### Minimum direct gap, formation energy and volume per atom of crystals that contain germanium

Calculations with PBEsol in VASP 6.6.1 yielded the minimum direct gap, formation energy and volume per atom of 13 crystals that contain germanium, which are listed below. Unlike the other columns, the mean atomic mass is determined by the formula alone and is not a result of the calculations.

```
crystal	structure	minimum direct gap (eV)	formation energy (eV/atom)	mean atomic mass (u)	volume per atom (Å³)
Si2Ge3SnN8	Imm2	2.23	-0.427	36.1	9.914
ZrGe2SnO8	Pmm2	0.92	-1.974	40.3	10.732
Y2HfGeO7	Cm	4.37	-3.155	49.2	14.920
GeO2	C222_1	3.46	-1.670	34.9	16.319
SiGeO4	P6_3	4.41	-2.260	27.5	16.621
Si11Ge	P3m1	0.84	0.013	31.8	20.239
Si5Ge	Pm	0.53	0.006	35.5	20.445
Si7Ge9	Cm	0.41	0.011	53.1	21.439
GePbSeS	Pmc2_1	0.91	-0.404	97.7	23.474
Ge3SnTe4	C2/m	0.22	-0.130	105.9	27.054
Ge3SnTe4	Pm	0.21	-0.130	105.9	27.652
Rb2Ge2Br3Cl3	P-4m2	0.35	-1.269	66.2	29.982
KGeAsO	R3m	0.71	-0.342	50.7	32.158
```

The largest volume per atom in the table is that of KGeAsO, at 32.158 Å³, whereas Si2Ge3SnN8, at 9.914 Å³, has the smallest. The data indicate an inverse tendency: where the volume per atom is larger, the minimum direct gap is mostly smaller. Not all crystals follow this pattern. The volume per atom is larger for SiGeO4 (16.621 Å³) than for Si2Ge3SnN8 (9.914 Å³), whereas the minimum direct gap of SiGeO4 (4.41 eV) is larger than that of Si2Ge3SnN8 (2.23 eV).